The data cover 10 zinc-doped crystals that contain oxygen. Their maximum atomic spin moment and maximum gap near the Fermi level were computed in the unnamed plane-wave code at the PBE level.

| crystal | crystal structure | defect | max. spin moment of an atom (μB) | max. gap near the Fermi level (eV) |
|---|---|---|---|---|
| NbFeO4 | I-4m2 | Zn-doped, cell of 48 atoms | 3.548 | 0.3 |
| GaInO3 | C2/m | Zn-doped, cell of 30 atoms | 0.195 | 1.3 |
| ScAlMgO4 | R3m | Zn-doped, cell of 28 atoms | 0.192 | 3.9 |
| Al5HO8 | P6_3mc | Zn-doped, cell of 28 atoms | 0.189 | 4.2 |
| AlGa2InO6 | Cm | Zn-doped, cell of 30 atoms | 0.187 | 2.1 |
| Al2O3 | C2/m | Zn-doped, cell of 40 atoms | 0.144 | 4.2 |
| MgAl2O4 | Imma | Zn-doped, cell of 28 atoms | 0.128 | 3.9 |
| Al2GaInO6 | Cm | Zn-doped, cell of 30 atoms | 0.126 | 2.4 |
| ScInSi2O7 | C2 | Zn-doped, cell of 44 atoms | 0.111 | 3.6 |
| AlGaIn2O6 | P-6m2 | Zn-doped, cell of 30 atoms | 0.089 | 1.7 |

- Among these crystals, the maximum atomic spin moment is largest for Zn-doped NbFeO4 (3.548 μB). It is smallest for Zn-doped AlGaIn2O6 (0.089 μB).
- The maximum atomic spin moment and the maximum gap near the Fermi level show no clear relation in this table.
- For the 7 crystals that contain aluminium, the maximum atomic spin moment averages 0.151 μB. For all others it averages 1.285 μB.
- Zn-doped GaInO3 and Zn-doped ScAlMgO4 have nearly the same maximum atomic spin moment, at 0.195 μB and 0.192 μB. Their values of the maximum gap near the Fermi level differ clearly, at 1.3 eV and 3.9 eV.